Computed band gap and volume per atom for crystals of three elements

Calculations with PBE in the unnamed plane-wave code provided the band gap and volume per atom of the 6 crystals of three elements listed here.

| crystal | structure | band gap (eV) | volume per atom (Å³) |
|---|---|---|---|
| CaGeH4 | I4_1/amd | 0.0 | 11.53 |
| As3TeF | P-6m2 | 0.0 | 28.39 |
| Ta4NiO11 | P-31m | 0.0 | 13.88 |
| Zn3BeTe4 | P-4m2 | 1.5 | 27.71 |
| Na3TeH | Pm-3m | 2.6 | 21.57 |
| Hf3SiO8 | Immm | 2.7 | 11.60 |

No clear link between the band gap and the volume per atom is apparent in these data.